Computed mean nearest-neighbour distance and surface energy of films that contain zirconium

Using SevenNet and SevenNet-l3i5, we determined the mean nearest-neighbour distance and surface energy of 15 films that contain zirconium. The table summarizes these results.

| crystal | crystal structure | film | mean nearest-neighbour distance (Å) | surface energy (J/m²) |
|---|---|---|---|---|
| Zr2HfN3(001) | I4/mmm | 6.9 Å | 2.2434 | 1.3 |
| ZrB2(11-20) | P6/mmm | 7.8 Å | 2.0097 | 2.4 |
| ZrTiN(010) | Cmmm | 7.7 Å | 2.1418 | 1.5 |
| Zr2NbCN2(010) | Imm2 | 9.1 Å | 2.1913 | 1.4 |
| Zr2InC(11-20) | P6_3/mmc | 5.0 Å | 2.4331 | 1.6 |
| ZrHfTi2N4(100) | I4/mmm | 6.6 Å | 2.1534 | 1.5 |
| ZrTiSi3Ge(100) | C2 | 6.5 Å | 2.6222 | 1.4 |
| ZrSe2(100) | Pca2_1 | 6.7 Å | 2.5796 | 0.7 |
| ZrTiO4(100) | C2/m | 15.4 Å | 1.9850 | 1.0 |
| ZrSiC2(11-20) | P6_3mc | 6.6 Å | 1.9378 | 0.9 |
| ZrAl3(100) | I4/mmm | 4.0 Å | 2.8264 | 1.5 |
| Zr3Te2S(10-10) | R32 | 5.5 Å | 2.6949 | 0.6 |
| ZrHfN(100) | Pmn2_1 | 8.2 Å | 2.1578 | 1.3 |
| ZrTiMo2C4(010) | C2/m | 7.7 Å | 2.0907 | 2.6 |
| SrZrO3(001) | Pnma | 11.5 Å | 2.1408 | 1.0 |

The surface energy ranged from 0.6 J/m² for Zr3Te2S(10-10) to 2.6 J/m² for ZrTiMo2C4(010). We found no systematic connection between the surface energy and the mean nearest-neighbour distance here.